## Results for point defects in crystals that contain germanium: defect formation energy, maximum shift of a host atom and outward shift of the neighbours

The table below lists the defect formation energy, maximum shift of a host atom and outward shift of the neighbours of 13 point defects in crystals that contain germanium, all calculated with PET-OMat-S in UPET.

| crystal | crystal structure | defect | defect formation energy (eV) | max. shift of a host atom (Å) | mean outward shift of neighbours (Å) |
|---|---|---|---|---|---|
| Ge3N4 | P6_3/m | N vacancy (site 1 of 2), cell of 27 atoms | 2.19 | 0.069 | -0.06 |
| Si3Ge | P3m1 | Si-on-Ge antisite, cell of 36 atoms | -0.09 | 0.044 | -0.04 |
| GeSn7 | P-43m | Sn vacancy (next to 4 Sn), cell of 31 atoms | 1.38 | 0.645 | -0.63 |
| Si4GeSn3 | P-43m | Si vacancy, cell of 31 atoms | 1.56 | 0.323 | -0.27 |
| Ti8Si7Ge | C2/m | Si vacancy (site 1 of 5), cell of 31 atoms | 1.94 | 0.136 | -0.01 |
| Si3Ge3N8 | Pm | N vacancy (site 1 of 8), cell of 27 atoms | 3.05 | 0.232 | -0.05 |
| Ge3C | P3m1 | Ge vacancy (site 2 of 6), cell of 31 atoms | 0.14 | 0.487 | -0.43 |
| PdPt3Si3Ge | Pm | Ge vacancy, cell of 31 atoms | 0.86 | 0.109 | -0.04 |
| SiGe2 | P3m1 | Si-on-Ge antisite (site 8 of 8), cell of 36 atoms | 0.02 | 0.042 | -0.04 |
| Zr3Ge3N8 | R3 | N vacancy (next to 1 Ge and 2 Zr), cell of 27 atoms | 2.08 | 0.297 | -0.15 |
| SiGe3 | P3m1 | Si vacancy (site 1 of 3), cell of 35 atoms | 2.48 | 0.212 | -0.17 |
| SiGe | Cm | Si-on-Ge antisite (site 1 of 6), cell of 36 atoms | 0.23 | 0.059 | -0.04 |
| SiGe4Sn3 | Cm | Sn-on-Si antisite, cell of 32 atoms | 0.01 | 0.222 | 0.16 |

Of all crystals in the table, the Sn vacancy in GeSn7 has the largest maximum shift of a host atom (0.645 Å) and the Si-on-Ge antisite in SiGe2 the smallest maximum shift of a host atom (0.042 Å). On the whole, the maximum shift of a host atom and the outward shift of the neighbours move in opposite directions: a larger maximum shift of a host atom tends to come with a smaller outward shift of the neighbours. The Sn-on-Si antisite in SiGe4Sn3 and the N vacancy in Ge3N4 do not follow this. The maximum shift of a host atom of the Sn-on-Si antisite in SiGe4Sn3 is larger (0.222 Å versus 0.069 Å), but its outward shift of the neighbours of 0.16 Å is larger than the -0.06 Å of the N vacancy in Ge3N4. Crystals that contain tin (3 of them) have a mean maximum shift of a host atom of 0.397 Å, compared with 0.169 Å for the others.